The table below gives calculated values of the outward shift of the neighbours and defect formation energy for 20 point defects in crystals that contain tin. All calculations used PBEsol as implemented in VASP 6.6.1.

```
crystal     crystal structure                                                                                        defect  mean outward shift of neighbours (Å)  defect formation energy (eV)
Si7Sn                    Cmm2                                                    Si vacancy (site 2 of 5), cell of 23 atoms                                −0.422                         2.121
Na2HgSn                 F-43m                                                                  Sn vacancy, cell of 31 atoms                                −0.278                         0.703
Si3Ge3SnC                P3m1                                              C-on-Si antisite (site 1 of 3), cell of 32 atoms                                −0.263                         2.122
Na2AuSn                 F-43m                                   Au-on-Na antisite (next to 4 Na and 4 Sn), cell of 32 atoms                                −0.133                        −0.212
GeSnSeS                   R3m                                                                   S vacancy, cell of 27 atoms                                −0.128                         2.087
Sn3TeSe2                P-3m1                                                           Sn-on-Te antisite, cell of 24 atoms                                −0.124                         1.383
SnSiO4                   Cmmm  O vacancy (next to 1 Si and 2 Sn), +1.5% biaxial strain in the (001) plane, cell of 23 atoms                                −0.096                         3.664
Si4SnC5                   I-4                                           C vacancy (next to 3 Si and 1 Sn), cell of 29 atoms                                −0.053                         3.235
TiSnPb2O6                 R3m                                             Ti-on-Pb antisite (site 2 of 2), cell of 30 atoms                                −0.025                        −0.531
MgCu4Sn                 F-43m                                                           Mg-on-Sn antisite, cell of 24 atoms                                −0.022                         0.252
Nb2SnC               P6_3/mmc                                                           Nb-on-Sn antisite, cell of 32 atoms                                −0.006                         1.047
Si5Ge3Sn4                  Cm                                             Ge-on-Si antisite (site 2 of 5), cell of 36 atoms                                 0.038                        −0.148
Si7GeSn2                 Imm2                                             Ge-on-Si antisite (site 4 of 7), cell of 30 atoms                                 0.040                        −0.009
Sn4Te3S5                   Cm                                             Te-on-Sn antisite (site 1 of 3), cell of 24 atoms                                 0.049                         0.883
Ca3SnO                  Pm-3m                                                                  Sn vacancy, cell of 34 atoms                                 0.053                         4.183
Si5Ge2SnC4                 Cm                                                     C vacancy (site 2 of 4), cell of 23 atoms                                 0.063                         1.507
SnS2                        –                                                     Sn-on-S antisite, sheet, cell of 36 atoms                                 0.072                         2.002
Ge2SnS3                  P3m1                                                    Ge vacancy (site 2 of 2), cell of 23 atoms                                 0.095                         0.413
SiSnC                    P3m1                                             Sn-on-Si antisite (3-fold site), cell of 24 atoms                                 0.117                         1.217
SnPb2Se3                P-3m1                                                                  Pb vacancy, cell of 23 atoms                                 0.119                         1.503
```

Of all entries, the Pb vacancy in SnPb2Se3 has the largest outward shift of the neighbours (0.119 Å) and the Si vacancy in Si7Sn the smallest (−0.422 Å). Within this set, the defect formation energy shows no evident dependence on the outward shift of the neighbours. Only neutral defects are treated, and their energies correspond to atoms exchanged with the pure elements.